**Ionisation energy and electron affinity across single layers**

What follows is a table of 13 single layers, each given with its ionisation energy and electron affinity. None of these figures was measured: they come from calculations with HSE03, carried out in VASP 6.6.1. The atomic positions and cell shapes come from a prior relaxation at the r2SCAN level.

```
crystal    ionisation energy (eV)  electron affinity (eV)
GaTe                          5.6                     3.6
Ga2InTe3                      5.6                     3.6
GaInTe2                       5.7                     3.7
GaIn5Te6                      5.7                     3.8
InTe                          5.7                     3.8
Hf2Se3S                       6.1                     4.9
GeSeS                         6.2                     5.6
ZrSn2Se6                      6.4                     5.5
HfSnSe2S2                     6.4                     6.1
ZrSn2Se5S                     6.4                     5.5
SnSeS                         6.6                     5.1
Sn3Se2S4                      7.0                     5.1
ZrSn2S6                       7.2                     5.5
```

A mean ionisation energy of 5.7 eV is found for the 5 entries that contain tellurium, compared with 6.5 eV for the rest. As a rule, though not without exceptions, the electron affinity rises with the ionisation energy.

One departure from the rule concerns Sn3Se2S4 and GeSeS. Although Sn3Se2S4 has the higher ionisation energy (7.0 eV, compared with 6.2 eV), its electron affinity of 5.1 eV is smaller than the 5.6 eV of GeSeS. The comparison of ZrSn2S6 with HfSnSe2S2 yields a further exception. Here ZrSn2S6 shows the higher ionisation energy, 7.2 eV against 6.4 eV for HfSnSe2S2, and still its electron affinity is smaller, namely 5.5 eV rather than 6.1 eV.